For 12 point defects in crystals that contain sulfur we calculated maximum shift of a host atom, outward shift of the neighbours and defect formation energy with PET-OMAD-S, using UPET, and collected the results in the table.

```
crystal      crystal structure                                            defect  max. shift of a host atom (Å)  mean outward shift of neighbours (Å)  defect formation energy (eV)
Cd4SeS3                   P3m1  Se-on-S antisite (site 2 of 3), cell of 32 atoms                          0.103                                 0.079                           0.2
Mg6Te4SeS                 C2/m        Mg vacancy (site 1 of 2), cell of 35 atoms                          0.255                                 0.100                           2.7
MgZnCd2TeS3                 Pm               Cd-on-Zn antisite, cell of 32 atoms                          0.180                                 0.161                           0.4
CdCu3S4                   P3m1         S vacancy (site 4 of 4), cell of 31 atoms                          0.564                                 0.550                           0.9
ReMoTe2S2                 Imm2                S-on-Mo antisite, cell of 24 atoms                          0.224                                -0.119                           3.2
PdSeS                   P2_1/c                       S vacancy, cell of 23 atoms                          0.494                                -0.043                           2.4
Sn2Pb3S5                  C2/m        Pb vacancy (site 2 of 2), cell of 29 atoms                          0.128                                 0.105                           1.1
SnPbSeS                   Pmm2                      Pb vacancy, cell of 31 atoms                          0.129                                -0.025                           1.2
ZnCuS2                   P-4m2               Zn-on-Cu antisite, cell of 32 atoms                          0.067                                 0.067                          -1.2
Re3As2S3                 P-62m                S-on-Re antisite, cell of 24 atoms                          0.147                                 0.062                           0.5
GeS                        R3m                       S vacancy, cell of 31 atoms                          0.491                                -0.178                           1.8
Zn5Se2S3                   R3m         S vacancy (site 3 of 3), cell of 29 atoms                          0.698                                -0.235                           3.7
```

For the defect formation energy, the two ends of the table are the Zn-on-Cu antisite in ZnCuS2 at -1.2 eV and the S vacancy in Zn5Se2S3 at 3.7 eV. Crystals with a larger maximum shift of a host atom mostly have a higher defect formation energy as well. The S vacancy in CdCu3S4 and the S-on-Mo antisite in ReMoTe2S2 go against this. The maximum shift of a host atom is 0.564 Å for the S vacancy in CdCu3S4 and 0.224 Å for the S-on-Mo antisite in ReMoTe2S2, while the defect formation energy is 0.9 eV for the S vacancy in CdCu3S4 and 3.2 eV for the S-on-Mo antisite in ReMoTe2S2, so the S vacancy in CdCu3S4 has the lower defect formation energy despite its larger maximum shift of a host atom. We treat the defects as neutral, with energies for atoms exchanged with the pure elements.